### Table of outward shift of the neighbours and maximum shift of a host atom for point defects in crystals that contain sulfur

The table below lists the outward shift of the neighbours and maximum shift of a host atom of 12 point defects in crystals that contain sulfur, as I calculated them with PET-OMAD-S in UPET 0.3.1.

| crystal | crystal structure | defect | mean outward shift of neighbours (Å) | max. shift of a host atom (Å) |
|---|---|---|---|---|
| SnS2 | Fd-3m | Sn-on-S antisite, cell of 24 atoms | 0.0 | 0.48 |
| CdHgSeS | R3m | Hg-on-S antisite, cell of 28 atoms | 0.3 | 0.39 |
| TaReTe2S2 | Imm2 | S-on-Re antisite, cell of 24 atoms | 0.0 | 0.26 |
| Zn3BeS4 | R3m | Zn vacancy (site 2 of 3), cell of 31 atoms | −0.1 | 0.13 |
| MgZn2CdS4 | Pm | Mg-on-Zn antisite (site 1 of 2), cell of 32 atoms | 0.1 | 0.10 |
| ZnCdSeS | Pmm2 | Se-on-S antisite, +0.75% biaxial strain in the (100) plane, cell of 32 atoms | 0.1 | 0.10 |
| YPbPS | P4/mmm | S-on-P antisite, cell of 32 atoms | 0.1 | 0.09 |
| Zn3SeS2 | C222_1 | Se-on-S antisite (site 2 of 2), cell of 24 atoms | 0.1 | 0.09 |
| Pb4TeSeS2 | C2/m | S-on-Se antisite, cell of 32 atoms | −0.1 | 0.07 |
| Pb2SeS | R-3m | Se-on-S antisite, cell of 28 atoms | 0.1 | 0.06 |
| Hf2S | P6_3/mmc | S vacancy, cell of 23 atoms | −0.1 | 0.06 |
| CaYPS | Pmmm | Ca vacancy, −1.6% biaxial strain in the (100) plane, cell of 31 atoms | 0.0 | 0.06 |

Sorting the crystals by maximum shift of a host atom does not bring their outward shift of the neighbours into any recognisable order.